Crystals of four elements and their density of states near the Fermi level and Fermi velocity

This table covers density of states near the Fermi level and Fermi velocity for 8 crystals of four elements. The numbers come from calculations. They were run in VASP 6.6.1 with rev-vdW-DF2. The crystal structures were relaxed beforehand with r2SCAN. The mean atomic mass is known from the formula alone. The calculations do not produce it.

```
crystal   structure  mean atomic mass (u)  DOS within 0.2 eV of the Fermi level (states/eV per atom)  mean Fermi velocity (×10⁵ m/s)
HgPbSeS      P4/mmm                 129.7                                                        0.3                           5.760
CdPbSeS      P4/mmm                 107.7                                                        0.2                           6.385
ZnPbSeS      P4/mmm                  95.9                                                        0.2                           6.897
HfTiSiGe       Cmm2                  81.8                                                        0.5                           3.619
TiTaCN          R3m                  63.7                                                        0.3                           6.468
TiNbSiGe       Cmm2                  60.4                                                        0.5                           4.028
TiVSiGe        Cmm2                  49.9                                                        0.7                           3.008
TiVCN           R3m                  31.2                                                        0.4                           4.173
```

The Fermi velocity and the density of states near the Fermi level tend to move in opposite directions. A higher Fermi velocity usually comes with a lower density of states near the Fermi level. An exception is TiTaCN compared with CdPbSeS. Its Fermi velocity is higher: 6.468 ×10⁵ m/s versus 6.385 ×10⁵ m/s. Its density of states near the Fermi level is higher: 0.3 states/eV per atom versus 0.2 states/eV per atom. Split the table into two groups. The 3 crystals that contain germanium have a mean density of states near the Fermi level of 0.6 states/eV per atom. The rest average 0.3 states/eV per atom.